The table below lists 8 point defects in crystals that contain aluminium with their gap between filled and empty levels and maximum atomic spin moment. All values were calculated with PBE+D3(BJ) in Quantum ESPRESSO. Before these calculations, all structures were relaxed with PBEsol.

| crystal | crystal structure | defect | gap between filled and empty levels (eV) | max. spin moment of an atom (μB) |
|---|---|---|---|---|
| LiAlO2 | R-3m | H interstitial, cell of 29 atoms | 1.72 | 0.45 |
| Al2O3 | C2/m | N-doped, cell of 30 atoms | 1.65 | 0.55 |
| Al5GaN6 | P31m | N interstitial, cell of 37 atoms | 0.32 | 0.29 |
| AlGaP2Se8 | C2 | 12.5% Cl | 0.16 | 0.14 |
| AlGa2InO6 | R3 | In vacancy, cell of 39 atoms | 0.04 | 0.42 |
| Al2SeS | – | Al-on-Se antisite, sheet, cell of 36 atoms | 0.00 | 0.07 |
| Al3Ga2InP6 | Cm | Ga vacancy (site 2 of 2), cell of 23 atoms | 0.00 | 0.16 |
| AlGaIn2O6 | P-6m2 | 25% Mg | 0.00 | 0.29 |

Looking at the maximum atomic spin moment column, the values range from 0.07 μB for the Al-on-Se antisite in Al2SeS up to 0.55 μB for N-doped Al2O3. In most cases, the crystal with the larger maximum atomic spin moment also has the larger gap between filled and empty levels. An exception: AlGaIn2O6 with 25% Mg has a maximum atomic spin moment of 0.29 μB and AlGaP2Se8 with 12.5% Cl one of 0.14 μB, so the maximum atomic spin moment of AlGaIn2O6 with 25% Mg is larger. Even so, the gap between filled and empty levels of AlGaIn2O6 with 25% Mg (0.00 eV) is smaller than that of AlGaP2Se8 with 12.5% Cl (0.16 eV).